For 16 crystals of space group P3m1, the formation energy, density and volume per atom were calculated with rev-vdW-DF2, using VASP, and are collected in the table. The mean atomic mass is not a calculated result. It follows directly from the chemical formula.

```
crystal     formation energy (eV/atom)  density (g/cm³)  volume per atom (Å³)  mean atomic mass (u)
ScGe2SbTe5                     −0.4129              6.0                 29.17                   106
Si2SbAsTe5                      0.0445              5.9                 27.76                    99
HfMoTe3Se                      −0.5723              7.8                 26.26                   123
WMo3Te6Se2                     −0.2908              8.0                 24.07                   116
Zn2SeS                         −0.5428              4.2                 23.80                    60
Re4Te5Se3                       0.1262              9.4                 23.77                   135
ZrHfNbSe6                      −1.1586              6.5                 23.77                    93
GaInGe2Se5                     −0.3559              5.7                 23.30                    81
ReMoSn2Se8                     −0.1651              7.0                 22.85                    96
TiWTeSe3                       −0.6532              7.4                 22.30                    99
WMo3Te3Se5                     −0.4571              7.8                 22.21                   104
SiPb4C3                         1.2211              8.8                 21.02                   112
Mo4Te3SeS4                     −0.6417              6.5                 20.79                    81
PtMoSnS6                       −0.5164              5.6                 19.80                    67
VW3SeS7                        −0.9305              6.9                 18.05                    75
GaB5SbN5                       −0.1476              4.3                 10.13                    26
```

Re4Te5Se3 shows the highest density of the table and Zn2SeS the lowest. Crystals with a higher mean atomic mass mostly have a higher density as well. Not all crystals follow this pattern. For ScGe2SbTe5, the mean atomic mass is 106 u and thus higher than the 96 u of ReMoSn2Se8, while the density of ScGe2SbTe5 (6.0 g/cm³) is lower than that of ReMoSn2Se8 (7.0 g/cm³). ScGe2SbTe5 is less dense than ReMoSn2Se8 although its atoms are heavier. This is explained by the room they take up: the volume per atom is 29.17 Å³ for ScGe2SbTe5 against 22.85 Å³ for ReMoSn2Se8. Since density is mean atomic mass divided by volume per atom, the larger volume outweighs the heavier atoms. Averaged over the 3 crystals that contain antimony, the density is 5.4 g/cm³. The remaining crystals average 7.0 g/cm³. Calculations of this kind do not establish that every one of these crystals can be made. Some of them exist only on paper.